This table collects calculated minimum direct gap and effective electron mass for 9 crystals that contain lithium, obtained with mBJ in VASP. Before these calculations, the structures were relaxed with LDA. The mean atomic mass is given by the composition and needs no calculation.

```json
[
  {"crystal": "Na3LiS4 (P-3m1)", "minimum direct gap (eV)": 2.58, "electron mass (mₑ)": 0.68, "mean atomic mass (u)": 25.5},
  {"crystal": "Li2TaSbO6 (R3)", "minimum direct gap (eV)": 4.87, "electron mass (mₑ)": 0.71, "mean atomic mass (u)": 41.3},
  {"crystal": "LiAlO2 (R-3m)", "minimum direct gap (eV)": 8.80, "electron mass (mₑ)": 0.58, "mean atomic mass (u)": 16.5},
  {"crystal": "LiAlSe2 (R-3m)", "minimum direct gap (eV)": 2.81, "electron mass (mₑ)": 0.44, "mean atomic mass (u)": 48.0},
  {"crystal": "Li2HfMoO6 (R-3)", "minimum direct gap (eV)": 3.21, "electron mass (mₑ)": 0.92, "mean atomic mass (u)": 38.4},
  {"crystal": "LiAlS2 (R-3m)", "minimum direct gap (eV)": 4.08, "electron mass (mₑ)": 0.54, "mean atomic mass (u)": 24.5},
  {"crystal": "LiAlTe2 (R-3m)", "minimum direct gap (eV)": 1.14, "electron mass (mₑ)": 0.33, "mean atomic mass (u)": 72.3},
  {"crystal": "LiTaNbAgO6 (R3)", "minimum direct gap (eV)": 2.12, "electron mass (mₑ)": 1.53, "mean atomic mass (u)": 48.5},
  {"crystal": "Li2TeO3 (Cc)", "minimum direct gap (eV)": 3.93, "electron mass (mₑ)": 1.40, "mean atomic mass (u)": 31.6}
]
```

The largest minimum direct gap in the table belongs to LiAlO2, at 8.80 eV, and the smallest to LiAlTe2, at 1.14 eV. The mean atomic mass tends to fall as the minimum direct gap rises across the table.

An exception appears when Li2TaSbO6 is compared with Na3LiS4. With a minimum direct gap of 4.87 eV against 2.58 eV, Li2TaSbO6 has the larger minimum direct gap, while its mean atomic mass (41.3 u) is higher than that of Na3LiS4 (25.5 u). The minimum direct gap drops steadily along LiAlO2 8.80 eV, LiAlS2 4.08 eV, LiAlSe2 2.81 eV, LiAlTe2 1.14 eV, where one element moves down its group. The mean minimum direct gap is 4.59 eV for the 5 crystals that contain oxygen and 2.65 eV for the others. Calculations of this kind do not show whether all of these crystals can be made. Some of them exist only on paper.